Computed density of states near the Fermi level and substitution energy of selected arsenic-doped crystals

The density of states near the Fermi level and substitution energy of 6 arsenic-doped crystals were calculated with BEEF-vdW, using VASP, and are collected in the table.

```
crystal   crystal structure                      defect  DOS within 0.4 eV of the Fermi level (states/eV per atom)  substitution energy (eV)
V3Ge                  Pm-3n  As-doped, cell of 32 atoms                                                       1.28                     -0.47
Ni2Ge              P6_3/mmc  As-doped, cell of 36 atoms                                                       0.62                      0.37
HfNi2Si2             I4/mmm  As-doped, cell of 45 atoms                                                       0.53                      0.76
AlCo2Si2              P-3m1  As-doped, cell of 45 atoms                                                       0.34                      1.05
Si4GeC2                 R3m  As-doped, cell of 42 atoms                                                       0.19                      0.32
NbN                 WC type  As-doped, cell of 36 atoms                                                       0.15                      4.81
```

Across the table, density of states near the Fermi level and substitution energy tend to run in opposite directions: crystals with a higher density of states near the Fermi level mostly have a lower substitution energy. The tendency does not hold for As-doped HfNi2Si2 relative to As-doped Si4GeC2: with 0.53 states/eV per atom against 0.19 states/eV per atom, As-doped HfNi2Si2 has the higher density of states near the Fermi level, but its substitution energy of 0.76 eV is higher than that of As-doped Si4GeC2, 0.32 eV. A mean density of states near the Fermi level of 0.70 states/eV per atom is found for the 3 crystals that contain germanium, against 0.34 states/eV per atom for the rest. With 1.28 states/eV per atom, As-doped V3Ge shows the highest density of states near the Fermi level of the crystals listed, whereas As-doped NbN shows the lowest density of states near the Fermi level, 0.15 states/eV per atom.

Defect energies are for neutral defects, with atoms exchanged against the pure elements.